The table below lists the volume per atom and density of states near the Fermi level of 9 crystals that contain niobium. I calculated all values with rSCAN in GPAW.

```
crystal  structure  volume per atom (Å³)  DOS within 0.2 eV of the Fermi level (states/eV per atom)
NbRh        P4/mmm                  15.6                                                       0.80
NbP        WC type                  15.9                                                       0.24
Nb3Ga2      P4/mbm                  16.7                                                       0.38
NbV2N3         P-6                  10.0                                                       0.26
NbAs       WC type                  17.5                                                       0.19
NbC      rock salt                  11.1                                                       0.35
NbN      rock salt                  10.6                                                       0.47
NbAlRu2    Heusler                  14.6                                                       0.04
NbC        WC type                  11.5                                                       0.78
```

No clear tendency links the density of states near the Fermi level to the volume per atom among these crystals. The density of states near the Fermi level is highest for NbRh, with 0.80 states/eV per atom, and lowest for NbAlRu2, with 0.04 states/eV per atom.